## Calculated mean nearest-neighbour distance, Poisson's ratio and longitudinal speed of sound across crystals that contain lanthanum

For 16 crystals that contain lanthanum, we calculated mean nearest-neighbour distance, Poisson's ratio and longitudinal speed of sound with MACE-MPA-0+D3(BJ) as implemented in MACE, and the results are collected below. Unlike the other columns, the mean atomic mass needs no calculation, since the formula fixes it.

\begin{tabular}{lrrrrr}
\hline
crystal & structure & mean nearest-neighbour distance (Å) & Poisson's ratio & longitudinal speed of sound (km/s) & mean atomic mass (u) \\
\hline
CsLaTe2 & R-3m & 3.3792 & 0.262 & 3.037 & 131.8 \\
K2LaAlTe4 & C2/m & 3.0614 & 0.270 & 3.360 & 94.3 \\
La2SnPbO6 & R-3 & 2.1938 & 0.309 & 4.295 & 70.0 \\
KLaHfSnO6 & P4mm & 2.1937 & 0.271 & 6.421 & 57.1 \\
LaIn2PO6 & P-3m1 & 2.1735 & 0.358 & 5.539 & 49.6 \\
NaLaAu4O8 & I-4 & 2.0996 & 0.314 & 3.719 & 77.0 \\
LaTaSn2O6 & C2/m & 2.0971 & 0.316 & 4.506 & 65.3 \\
LaGaIn2O6 & R3 & 2.0785 & 0.324 & 5.491 & 53.4 \\
LaAlAg2O4 & C2/m & 2.0329 & 0.356 & 5.072 & 55.7 \\
LaAlO3 & R-3c & 2.0249 & 0.270 & 7.204 & 42.8 \\
LaAlAu2O4 & C2/m & 2.0221 & 0.354 & 4.261 & 78.0 \\
LaMg2TaO6 & C2/m & 2.0145 & 0.340 & 5.746 & 46.4 \\
La2TaNbO8 & P2 & 2.0109 & 0.317 & 5.631 & 56.6 \\
La4SeSO12 & C2 & 1.9360 & 0.342 & 5.451 & 47.7 \\
LaScAl2O6 & P-3m1 & 1.9338 & 0.323 & 7.170 & 33.4 \\
LaTaSiGeO8 & I-4m2 & 1.7940 & 0.321 & 7.037 & 45.7 \\
\hline
\end{tabular}

The highest longitudinal speed of sound in the table belongs to LaAlO3 (7.204 km/s), the lowest to CsLaTe2 (3.037 km/s). As a rule, crystals with a higher mean atomic mass here have a lower longitudinal speed of sound, though not every pair follows it. Look at KLaHfSnO6 and La4SeSO12 to see that the rule is not strict: KLaHfSnO6 has a higher mean atomic mass (57.1 u against 47.7 u), but a higher longitudinal speed of sound (6.421 km/s against 5.451 km/s).